Crystals that contain rubidium, calculated band gaps

For 14 crystals that contain rubidium, the band gaps were calculated with HSE03 using VASP. The results are given below. The calculations used structures previously relaxed with PBE. No calculation is involved in the mean atomic mass, which is determined by the formula.

| crystal | band gap (eV) | mean atomic mass (u) |
|---|---|---|
| RbHg4As3 (P4/mmm) | 0.0 | 139.1 |
| Rb3InO2 (R-3c) | 0.4 | 67.2 |
| RbCd4As3 (P4/mmm) | 0.4 | 95.0 |
| RbAgI2 (P-3m1) | 3.1 | 111.8 |
| RbAgBr2 (P-3m1) | 3.3 | 88.3 |
| RbAgCl2 (P-3m1) | 3.8 | 66.1 |
| Rb2KScH6 (Fm-3m) | 4.1 | 26.1 |
| Rb5ICl4 (P4/mmm) | 4.7 | 69.6 |
| RbKIBr (P4/mmm) | 4.8 | 82.8 |
| Cs2RbLaCl6 (Fm-3m) | 5.9 | 70.3 |
| Rb2TiF6 (P-3m1) | 6.6 | 37.0 |
| RbAsF6 (R-3) | 7.0 | 34.3 |
| Rb2SnF6 (P-3m1) | 7.1 | 44.8 |
| Rb2HfF6 (P-3m1) | 8.9 | 51.5 |

Across the table, the band gap generally falls as the mean atomic mass rises. The tendency does not hold for Rb2HfF6 and Rb2KScH6. Although Rb2HfF6 has the higher mean atomic mass, 51.5 u compared with 26.1 u, its band gap of 8.9 eV is larger than the 4.1 eV of Rb2KScH6. At 8.9 eV, the band gap of Rb2HfF6 is the largest in the set. That of RbHg4As3, 0.0 eV, is the smallest.